## How crystals of space group R3m compare in volume per atom and formation energy

Using VASP and LDA, we calculated the volume per atom and formation energy for 15 crystals of space group R3m, and the table shows the results. One property here is not a result of the calculations at all: the mean atomic mass follows from the formula alone. Calculated with LDA, crystals usually end up a bit smaller than measured, and so a bit denser.

| crystal | volume per atom (Å³) | mean atomic mass (u) | formation energy (eV/atom) |
|---|---|---|---|
| MgAlGa3CdO8 | 10.472 | 35.8 | -2.47 |
| Y2AlGa2N5 | 10.902 | 41.4 | -1.13 |
| TiNbCN | 10.036 | 41.7 | -1.34 |
| AlBSbN | 14.180 | 43.4 | -0.33 |
| Be3CdSe3S | 18.307 | 51.1 | -0.74 |
| ZrHf2Ti2N5 | 10.439 | 61.4 | -2.16 |
| Si5Sn3 | 24.646 | 62.1 | 0.13 |
| CuPdSeO | 13.757 | 66.2 | -0.31 |
| In5AsN4 | 17.100 | 70.5 | -0.07 |
| GaIn3SbP3 | 25.452 | 78.6 | -0.16 |
| Al2In2Sb3N | 25.985 | 82.9 | 0.05 |
| TaWSiC | 13.194 | 101.2 | -0.18 |
| InTe | 33.706 | 121.2 | -0.28 |
| HgPbTeS | 32.512 | 141.9 | -0.13 |
| SiSnPb3 | 34.174 | 153.7 | 0.33 |

- Crystals with a larger volume per atom tend to have a higher formation energy as well, though not in every case.
- Be3CdSe3S and TaWSiC go against this trend. Be3CdSe3S has the larger volume per atom (18.307 Å³ against 13.194 Å³), yet its formation energy is lower, at -0.74 eV/atom against -0.18 eV/atom.
- The same thing happens with InTe and Si5Sn3. With 33.706 Å³, InTe has the larger volume per atom of the two (Si5Sn3 has 24.646 Å³), and still its formation energy is lower, at -0.28 eV/atom against 0.13 eV/atom for Si5Sn3.